In the table that follows, each of 9 crystals of space group I-42m that contain selenium is listed with its Debye temperature and elastic constant C12, as calculated in UPET with PET-OMAD-S.

```json
[
  {"crystal": "ZnCu2SiSe4", "elastic Debye temperature (K)": 281.77, "C12 (GPa)": 59.20},
  {"crystal": "Mg2AlCuSe4", "elastic Debye temperature (K)": 256.12, "C12 (GPa)": 47.34},
  {"crystal": "InCd2AgSe4", "elastic Debye temperature (K)": 179.55, "C12 (GPa)": 45.74},
  {"crystal": "GaCd2AgSe4", "elastic Debye temperature (K)": 196.26, "C12 (GPa)": 47.10},
  {"crystal": "Zn2InAgSe4", "elastic Debye temperature (K)": 223.21, "C12 (GPa)": 48.73},
  {"crystal": "TlCd2AgSe4", "elastic Debye temperature (K)": 173.17, "C12 (GPa)": 43.17},
  {"crystal": "Cu2ZnSnSe4", "elastic Debye temperature (K)": 241.47, "C12 (GPa)": 53.97},
  {"crystal": "BeAg2SnSe4", "elastic Debye temperature (K)": 203.00, "C12 (GPa)": 49.57},
  {"crystal": "AlCd2AgSe4", "elastic Debye temperature (K)": 200.26, "C12 (GPa)": 47.52}
]
```

The elastic constant C12 is highest for ZnCu2SiSe4, at 59.20 GPa, and lowest for TlCd2AgSe4, at 43.17 GPa. If we order the crystals by elastic constant C12, the Debye temperature mostly increases along the list, so a higher elastic constant C12 tends to come with a higher Debye temperature. One exception is BeAg2SnSe4 compared with Mg2AlCuSe4. Its elastic constant C12 of 49.57 GPa exceeds the 47.34 GPa of Mg2AlCuSe4, while its Debye temperature of 203.00 K is lower than the 256.12 K of Mg2AlCuSe4.